Calculations with the unnamed code at the PBE level yielded the density and volume per atom reported below for 12 crystals of space group R-3c. The mean atomic mass is not a calculated result but follows directly from the chemical formula.

```
crystal  mean atomic mass (u)  density (g/cm³)  volume per atom (Å³)
Cu                       63.5              8.5                  12.4
Nb2H3                    37.8              7.1                   8.9
LaAlO3                   42.8              6.4                  11.2
Fe2O3                    31.9              6.1                   8.8
Sn2Sb3                  120.5              5.7                  35.0
Zr2C3                    43.7              5.1                  14.3
Cd2P3                    63.5              4.9                  21.7
In2P3                    64.5              4.3                  25.1
Si3Sb2                   65.6              4.3                  25.6
Ca2Sb3                   89.1              4.2                  35.1
C3BrN                    26.0              4.1                  10.5
Si3C2                    21.7              3.3                  11.1
```

The mean atomic mass and the volume per atom tend to increase together, so that crystals whose mean atomic mass is higher mostly show a larger volume per atom. Not all pairs follow the trend. For Nb2H3, the mean atomic mass is higher than for Si3C2 (37.8 u against 21.7 u), while the volume per atom of Nb2H3 (8.9 Å³) is smaller than that of Si3C2 (11.1 Å³).